This file holds minimum direct gaps for 8 crystals that contain lanthanum. The values come from HSE06 calculations run in VASP. Structure relaxation was done with PBE prior to the calculations listed here. Unlike the other values, the mean atomic mass does not come from the calculations. It is fixed by the formula.

| crystal | mean atomic mass (u) | minimum direct gap (eV) |
|---|---|---|
| LaIn2BO6 (R32) | 47.54 | 2.705 |
| LaScO3 (I4/mcm) | 46.37 | 4.715 |
| LaSc3O6 (R3) | 36.98 | 6.015 |
| LaGa3B4O12 (R32) | 29.17 | 6.299 |
| LaLuAl2O6 (P-3m1) | 46.38 | 5.266 |
| LaYAl2O6 (P-3m1) | 37.78 | 5.247 |
| LiLaHfTiO6 (F-43m) | 46.82 | 3.859 |
| La2ScAlO6 (R-3) | 44.58 | 6.192 |

Sorting by minimum direct gap roughly reverses the order by mean atomic mass. Crystals with a larger minimum direct gap mostly have a lower mean atomic mass. The trend does not hold for LaLuAl2O6 and LaScO3. Minimum direct gap: 5.266 eV for LaLuAl2O6, 4.715 eV for LaScO3. Mean atomic mass: 46.38 u for LaLuAl2O6, 46.37 u for LaScO3. So LaLuAl2O6 has the larger minimum direct gap, but its mean atomic mass is higher.